I calculated the mean nearest-neighbour distance, electronic permittivity, density and formation energy of 7 crystals that contain hafnium with PBEsol, using VASP 6.6.1, and collected the results in the following table.

| crystal | structure | mean nearest-neighbour distance (Å) | electronic relative permittivity | density (g/cm³) | formation energy (eV/atom) |
|---|---|---|---|---|---|
| YHf2InO7 | C2 | 2.000 | 3.813 | 6.6 | −3.0873 |
| ZrHfGe2O8 | Cm | 1.865 | 4.073 | 5.9 | −2.6109 |
| MgHfO3 | I4/mcm | 2.090 | 4.519 | 6.9 | −2.9776 |
| Ca2ZrHfO6 | Fm-3m | 2.204 | 4.581 | 5.4 | −3.2894 |
| HfTiO4 | I4_1/a | 1.893 | 5.860 | 7.7 | −3.4029 |
| ZrHfTi2O8 | Amm2 | 1.980 | 6.849 | 6.6 | −3.2712 |
| HfTi3O8 | Immm | 1.957 | 7.037 | 5.7 | −3.2495 |

At the top end, the mean nearest-neighbour distance of Ca2ZrHfO6 was 2.204 Å. At the bottom end was ZrHfGe2O8, with a mean nearest-neighbour distance of 1.865 Å. The mean nearest-neighbour distance and the density did not appear to be related in any clear way.